Minimum direct gaps calculated for crystals that contain oxygen

For 18 crystals that contain oxygen we calculated the minimum direct gaps with HSE06@PBE, using GPAW 26.7.0. The results are collected in the table below. Prior to these calculations, all structures were relaxed with PBE. Mean atomic masses were computed from the chemical formulae and do not depend on the calculations.

```
crystal     structure  mean atomic mass (u)  minimum direct gap (eV)
MoP2O8           Pnnm                    26                     2.88
In2Pb2O5         Ima2                    80                     2.37
Na2O         P6_3/mmc                    21                     2.99
TaSbO5         Pmc2_1                    55                     3.72
TaAsP4O10          Pc                    34                     3.23
SrHf2PbO6        P4mm                    75                     4.88
CdSn3O4            Cm                    67                     1.55
KNaNbSbO6        Pmmm                    37                     3.85
KAlSiO4          P6_3                    23                     6.27
HgAs2O6         P-31m                    50                     2.90
CaHfO2F2          R3m                    48                     6.39
ZrHf3O8         P-42m                    63                     6.45
MgGa4CdO8       F-43m                    39                     3.63
CaSeO4         I4_1/a                    31                     5.27
AlGa2InO6          R3                    38                     4.09
Ba3Ta2CdO9      P-3m1                    69                     5.41
KClO3             R3m                    25                     6.87
Ca4Al6O13       I-43m                    23                     5.49
```

For the crystals in the table, the mean atomic mass and the minimum direct gap appear to be unrelated. At 6.87 eV, the minimum direct gap of KClO3 is the largest in the set. The smallest value, 1.55 eV, belongs to CdSn3O4. The 3 crystals that contain hafnium have a mean minimum direct gap of 5.91 eV, compared with 4.03 eV for the remainder.